## Volume per atom and density for crystals of three elements

I calculated the volume per atom and density of 16 crystals of three elements with PET-MAD-S 1.6, using UPET, and put the results in the table below.

```
crystal,structure,volume per atom (Å³),density (g/cm³)
Ir7Si2Ge2,P3m1,15.10,15.5
LiAg5Pb2,Pm,19.77,10.1
Hg2PbP2,P-4m2,23.63,9.4
IrWO5,Amm2,13.00,8.3
AgBiSe2,R-3m,24.91,7.9
PdSnSb2,R3m,30.45,6.4
FeCu3Si4,R3,12.03,6.2
SrInSn,P6_3/mmc,31.57,5.6
GaInSb2,Ima2,31.97,5.6
Cd2TeS,P3m1,30.00,5.3
La2Be3As4,P-6m2,24.17,4.6
Sc5AlN6,P2/m,10.79,4.3
ScGaAs2,P3m1,25.74,4.3
CsCaF3,cubic perovskite,18.43,4.1
Rb2SnBr6,Fm-3m,34.26,4.1
MgRuP2,R3m,20.40,3.8
```

The density ranges from 3.8 g/cm³ for MgRuP2 up to 15.5 g/cm³ for Ir7Si2Ge2. In this set, the volume per atom and the density don't seem to be connected in any obvious way. Density is the mean atomic mass divided by the volume per atom. With the mass in u and the volume in Å³, multiplying by 1.6605 gives g/cm³.